Bulk modulus and shear modulus across a set of crystals of 5 elements

Each row of the table is one of 6 crystals of 5 elements. The columns hold bulk modulus and shear modulus. These were obtained from calculations with PET-OMat-S in UPET.

| crystal | bulk modulus (GPa) | shear modulus (GPa) |
|---|---|---|
| Ga4Ag4TeSeS6 (P1) | 53.6 | 19.04 |
| CrFeOs2Sb6As2 (Cm) | 108.4 | 68.57 |
| Y3ZnTlAsP3 (R3m) | 39.9 | 10.68 |
| Mg2Hg2TeSe2S (Pm) | 41.5 | 14.31 |
| CdAg2PbTeS3 (Cm) | 43.3 | 12.25 |
| Ca3Zn6BiAs3P2 (P31m) | 53.7 | 29.66 |

Sorting by bulk modulus gives a rough picture of the shear modulus. Crystals with a higher bulk modulus mostly also have a higher shear modulus. The tendency does not hold for every pair. For CdAg2PbTeS3, the bulk modulus is higher than for Mg2Hg2TeSe2S (43.3 GPa and 41.5 GPa), but the shear modulus is lower (12.25 GPa and 14.31 GPa). The bulk modulus ranges from 39.9 GPa for Y3ZnTlAsP3 to 108.4 GPa for CrFeOs2Sb6As2.